Table of band gaps across crystals that contain tellurium

Using PBEsol in Quantum ESPRESSO, we computed the band gaps of 8 crystals that contain tellurium. The table summarizes what came out. Keep in mind that the geometries come from an earlier relaxation with PBE+D3(BJ). The mean atomic mass in the table is not a calculated result. It follows directly from the formula.

| crystal | band gap (eV) | mean atomic mass (u) |
|---|---|---|
| Ta3VTe8 (P3m1) | 0.00 | 135 |
| Hf2TeSe3 (P-3m1) | 0.00 | 120 |
| ReW2MoTe8 (Pm) | 0.00 | 139 |
| PdPtTe2Se2 (Pm) | 0.00 | 119 |
| Mo4TeSe5S2 (P3m1) | 0.20 | 81 |
| WMoTeS3 (P3m1) | 0.22 | 84 |
| MoTeS (R3m) | 0.29 | 85 |
| Mo4TeSe2S5 (Pm) | 0.40 | 69 |

The mean band gap is 0.28 eV among the 4 crystals that contain sulfur and 0.00 eV among those that do not. The table shows an inverse tendency between band gap and mean atomic mass. A larger band gap mostly comes with a lower mean atomic mass. A counterexample: MoTeS (band gap 0.29 eV, mean atomic mass 85 u) and Mo4TeSe5S2 (band gap 0.20 eV, mean atomic mass 81 u). The band gap of MoTeS is larger, yet its mean atomic mass is higher.